Computed formation energy, basal-plane Drude plasma energy, lattice parameter a and Young's modulus for a set of crystals of space group P-6m2 that contain nitrogen

The following table holds the formation energy, basal-plane Drude plasma energy, lattice parameter a and Young's modulus of 9 crystals of space group P-6m2 that contain nitrogen. The values come from calculations in VASP 6.6.1 with PBEsol.

```json
[
  {"crystal": "TiNb2CN2", "formation energy (eV/atom)": -1.077, "basal-plane Drude plasma energy (eV)": 4.44, "a (Å)": 2.9495, "Young's modulus (GPa)": 424.7},
  {"crystal": "Nb2VCN2", "formation energy (eV/atom)": -0.948, "basal-plane Drude plasma energy (eV)": 4.41, "a (Å)": 2.9020, "Young's modulus (GPa)": 486.5},
  {"crystal": "TiV2CN2", "formation energy (eV/atom)": -1.044, "basal-plane Drude plasma energy (eV)": 3.90, "a (Å)": 2.7968, "Young's modulus (GPa)": 488.9},
  {"crystal": "TaNb2CN2", "formation energy (eV/atom)": -1.020, "basal-plane Drude plasma energy (eV)": 4.71, "a (Å)": 2.9618, "Young's modulus (GPa)": 503.8},
  {"crystal": "Nb2WCN2", "formation energy (eV/atom)": -0.777, "basal-plane Drude plasma energy (eV)": 3.11, "a (Å)": 2.9301, "Young's modulus (GPa)": 517.8},
  {"crystal": "Ta2MoN3", "formation energy (eV/atom)": -1.049, "basal-plane Drude plasma energy (eV)": 4.34, "a (Å)": 2.9100, "Young's modulus (GPa)": 520.3},
  {"crystal": "TiMo2CN2", "formation energy (eV/atom)": -0.928, "basal-plane Drude plasma energy (eV)": 3.30, "a (Å)": 2.8617, "Young's modulus (GPa)": 579.4},
  {"crystal": "NbMo2CN2", "formation energy (eV/atom)": -0.768, "basal-plane Drude plasma energy (eV)": 4.33, "a (Å)": 2.8953, "Young's modulus (GPa)": 599.0},
  {"crystal": "TiW2CN2", "formation energy (eV/atom)": -0.909, "basal-plane Drude plasma energy (eV)": 3.00, "a (Å)": 2.8687, "Young's modulus (GPa)": 651.3}
]
```

In the table, the basal-plane Drude plasma energy of TaNb2CN2 (4.71 eV) is the highest, and that of TiW2CN2 (3.00 eV) the lowest. As a tendency, the crystals with the higher Young's moduli have the lower basal-plane Drude plasma energies. The tendency does not hold for NbMo2CN2 compared with Nb2WCN2. Although the Young's modulus of NbMo2CN2 is higher, at 599.0 GPa against 517.8 GPa, its basal-plane Drude plasma energy of 4.33 eV is higher than the 3.11 eV of Nb2WCN2. For Nb2WCN2 and Ta2MoN3, the Young's modulus nearly coincides (517.8 GPa, 520.3 GPa), while the basal-plane Drude plasma energy separates them (3.11 eV, 4.34 eV). For the 5 crystals that contain niobium, the mean basal-plane Drude plasma energy is 4.20 eV. The remaining entries average 3.63 eV. Not all of these crystals are necessarily possible to make. Calculations of this type cannot decide that, and some exist only on paper.